For 12 point defects in crystals that contain chlorine, the table gives the defect formation energy and gap between filled and empty levels as calculated with PBEsol in the unnamed plane-wave code.

```
crystal       crystal structure                                                                   defect  defect formation energy (eV)  gap between filled and empty levels (eV)
LaBi2ClO4                P4/mmm                                      La-on-Bi antisite, cell of 32 atoms                          −5.5                                     1.787
PbClF                      Pmmn  F interstitial, −2% biaxial strain in the (100) plane, cell of 25 atoms                           0.2                                     0.200
Zr4BrN4Cl3                    –                 Br-on-Cl antisite (site 2 of 2), sheet, cell of 36 atoms                           0.4                                     1.781
Na6BrCl5                   C2/m                        Br-on-Cl antisite (site 1 of 3), cell of 36 atoms                           0.4                                     4.465
CsKAg4IBrCl4                 Pm                                         H interstitial, cell of 25 atoms                           1.0                                     0.000
TlCl                  rock salt                                             Cl vacancy, cell of 31 atoms                           1.2                                     0.000
InCl                       Cmcm                                         H interstitial, cell of 25 atoms                           1.4                                     0.000
BaSrBiCl                 P4/mmm                                             Bi vacancy, cell of 31 atoms                           2.4                                     0.000
PbCl2                      Pnma                               Cl vacancy (3-fold site), cell of 23 atoms                           3.2                                     0.433
K3I2Cl                     C2/m   I vacancy, +2.4% biaxial strain in the (11-20) plane, cell of 23 atoms                           3.7                                     0.000
Rb3Cr2Cl9              P6_3/mmc                              Rb vacancy (12-fold site), cell of 27 atoms                           4.3                                     0.000
Li5BrCl4                 I4/mmm                              Li vacancy (next to 6 Cl), cell of 49 atoms                           4.7                                     0.000
```

In the table, the Li vacancy in Li5BrCl4 has the highest defect formation energy, at 4.7 eV, and the La-on-Bi antisite in LaBi2ClO4 has the lowest defect formation energy, at −5.5 eV. The defect formation energy tends to fall as the gap between filled and empty levels rises. The Cl vacancy in PbCl2 and the H interstitial in CsKAg4IBrCl4 run against this tendency. The Cl vacancy in PbCl2 has the larger gap between filled and empty levels, 0.433 eV against 0.000 eV, but its defect formation energy, 3.2 eV, is higher than the 1.0 eV of the H interstitial in CsKAg4IBrCl4. The gap between filled and empty levels is almost equal for the La-on-Bi antisite in LaBi2ClO4 and the Br-on-Cl antisite in Zr4BrN4Cl3, at 1.787 eV and 1.781 eV. Their defect formation energy differs clearly: −5.5 eV against 0.4 eV.

All defects are taken as neutral. Their energies are given for exchange of atoms with the pure elements.